The table below lists the volume per atom and band gap of 10 crystals that contain hydrogen, all calculated with r2SCAN+D3(BJ)-ATM in the unnamed plane-wave code.

```
crystal,structure,volume per atom (Å³),band gap (eV)
TeH2C6S2I2,P-1,20.041,0.64
As2H2C9S2Cl2,P-1,16.142,0.93
ZnH10C10I4N2,P2_1/c,15.937,1.38
H2C3S2,P2_1/c,13.726,1.43
SnH9C3Br,P2_1/m,12.310,4.88
CuBiH4,Cmmm,11.110,0.00
SiH9C3Cl,P2_1/m,10.977,6.45
H4C9N2O,C2/m,9.673,1.73
MgZnH4O4,C2/m,7.916,3.74
HC2N3,Cmc2_1,5.731,4.96
```

The band gap is largest for SiH9C3Cl, at 6.45 eV, and smallest for CuBiH4, at 0.00 eV. In most cases a larger band gap goes with a smaller volume per atom. ZnH10C10I4N2 goes against this. Its band gap is larger than that of CuBiH4 (1.38 eV against 0.00 eV), yet its volume per atom is larger (15.937 Å³ against 11.110 Å³). Another case that does not fit is SnH9C3Br against H4C9N2O. Although SnH9C3Br has the larger band gap, at 4.88 eV rather than 1.73 eV, its volume per atom of 12.310 Å³ is larger than the 9.673 Å³ calculated for H4C9N2O. If the table is split into the 3 crystals that contain sulfur and the remainder, the mean band gap is 1.00 eV for the first group and 3.31 eV for the second. With nearly equal band gap, 4.88 eV for SnH9C3Br and 4.96 eV for HC2N3, the two crystals still have a clearly different volume per atom, 12.310 Å³ and 5.731 Å³.